## Computed formation energy, density of states near the Fermi level and maximum atomic spin moment for crystals of three elements

This table collects PBEsol results for the formation energy, density of states near the Fermi level and maximum atomic spin moment of 10 crystals of three elements. I performed the calculations with Quantum ESPRESSO 7.5. Note on the mass column: these values follow from the formulas and were not computed.

```
crystal   structure  mean atomic mass (u)  formation energy (eV/atom)  DOS within 0.2 eV of the Fermi level (states/eV per atom)  max. spin moment of an atom (μB)
HfCrN2       P4/mmm                 64.62                      -1.241                                                      0.333                               2.4
CoRhRu         I4mm                 87.64                       0.111                                                      1.282                               1.1
AlCo2Pt        Pmmm                 84.98                      -0.252                                                      1.174                               1.2
FeNi2Sb     Heusler                 73.75                       0.017                                                      1.123                               2.8
MgCrSi           C2                 34.80                       0.088                                                      0.653                               0.5
MnNi2Pd         R3m                 69.69                       0.125                                                      1.742                               2.0
VCrN2        P4/mmm                 32.74                      -0.884                                                      0.636                               1.9
ZrCuO3          R-3                 40.55                      -2.116                                                      0.886                               0.5
Al3CoIr4       P3m1                113.59                      -0.380                                                      0.634                               1.1
TiCrO4         Cmmm                 27.31                      -2.521                                                      0.303                               1.7
```

In these data, knowing the maximum atomic spin moment of a crystal says little about its formation energy.